## Computed longitudinal speed of sound, elastic constant C13 and elastic constant C11 of crystals that contain silver

What you see in the table are the longitudinal speed of sound, elastic constant C13 and elastic constant C11 of 13 crystals that contain silver, calculated with PBEsol using the unnamed plane-wave code.

| crystal | structure | longitudinal speed of sound (km/s) | C13 (GPa) | C11 (GPa) |
|---|---|---|---|---|
| AgSn3 | P-6m2 | 3.0 | 49.18 | 69 |
| Al4Co2AgRu | I4/mmm | 6.6 | 142.25 | 302 |
| TaNbAg2 | P4/mmm | 4.3 | 148.75 | 285 |
| Ag2HgSnSe4 | I-42m | 3.3 | 48.67 | 63 |
| CuAg3Ge4P4S4 | R3m | 4.8 | 59.34 | 100 |
| AlAgTe2 | P3m1 | 3.6 | 40.94 | 78 |
| Ag3Pt | P6_3/mmc | 4.0 | 103.12 | 222 |
| TiCuAg2 | P3m1 | 4.3 | 88.92 | 164 |
| AlNi2AgTe4 | I-42m | 3.6 | 60.81 | 75 |
| TiAgRuW | P4mm | 4.8 | 168.24 | 304 |
| Sc2CuAgS4 | I-4 | 4.7 | 69.92 | 78 |
| LiAg2 | CdI2 type | 3.8 | 34.40 | 143 |
| AgAuSn | R3m | 3.1 | 90.78 | 95 |

The elastic constant C11 is highest for TiAgRuW (304 GPa) and lowest for Ag2HgSnSe4 (63 GPa). The elastic constant C11 and the elastic constant C13 mostly go up together here. Where the elastic constant C11 is higher, the elastic constant C13 is usually higher too. One pair that breaks the pattern is LiAg2 and AlNi2AgTe4. The elastic constant C11 of LiAg2 is 143 GPa and that of AlNi2AgTe4 is 75 GPa, yet the elastic constant C13 of LiAg2, 34.40 GPa, is lower than the 60.81 GPa of AlNi2AgTe4. These results say nothing about whether every crystal here can be made. Some are known only on paper.